We calculated the effective electron mass and density of 8 crystals that contain titanium with LDA in Quantum ESPRESSO. The results are collected in the table below.

| crystal | structure | electron mass (mₑ) | density (g/cm³) |
|---|---|---|---|
| TiSi4C5 | R3m | 1.051 | 3.451 |
| Ca2TiGeN4 | I-4 | 1.053 | 4.018 |
| La2Ti3Ag2O10 | I4/mmm | 0.562 | 6.601 |
| TiSiO4 | Cmmm | 0.827 | 4.355 |
| Mg2TiO4 | P4_122 | 3.865 | 3.663 |
| TiGeO4 | P6_3mc | 4.039 | 2.315 |
| HfTiPb2O6 | Fm-3m | 0.747 | 9.696 |
| BaSrHfTiO6 | Pmm2 | 0.613 | 7.044 |

The highest density in the table belongs to HfTiPb2O6 (9.696 g/cm³), and the lowest to TiGeO4 (2.315 g/cm³). As a rule of thumb for this table, the larger the effective electron mass, the lower the density. Not every pair of crystals follows it. The tendency does not hold for HfTiPb2O6 and La2Ti3Ag2O10. For HfTiPb2O6, the effective electron mass is 0.747 mₑ and the density is 9.696 g/cm³. For La2Ti3Ag2O10, they are 0.562 mₑ and 6.601 g/cm³. So HfTiPb2O6 has the larger effective electron mass but the higher density.